### Calculated transverse speed of sound and elastic constant C13 of crystals of space group P3m1

For each of 10 crystals of space group P3m1, the transverse speed of sound and elastic constant C13 were calculated using MACE-MPA-0 as implemented in MACE, and the results are collected in the following table.

```
crystal      transverse speed of sound (km/s)  C13 (GPa)
NiRh2Ru                                   3.2        156
Ta3Nb3V2N8                                3.5        174
In2AsP                                    2.2         33
AlNiRh                                    3.0        106
Cr2AlWN4                                  3.8        141
VMoSiC                                    3.4        127
Al4B4Sb5As3                               2.6         52
Zr5Hf3N8                                  3.9        132
GaIn5As5P                                 2.1         32
TiNb3SiC3                                 4.3        162
```

As a rule, though not in every case, the transverse speed of sound is higher for crystals whose elastic constant C13 is higher. The trend does not hold for NiRh2Ru and Zr5Hf3N8. The elastic constant C13 is higher for NiRh2Ru (156 GPa) than for Zr5Hf3N8 (132 GPa), but the transverse speed of sound of NiRh2Ru, 3.2 km/s, is lower than the 3.9 km/s of Zr5Hf3N8. A mean elastic constant C13 of 39 GPa is found for the 3 crystals that contain arsenic, and a mean of 143 GPa for all others.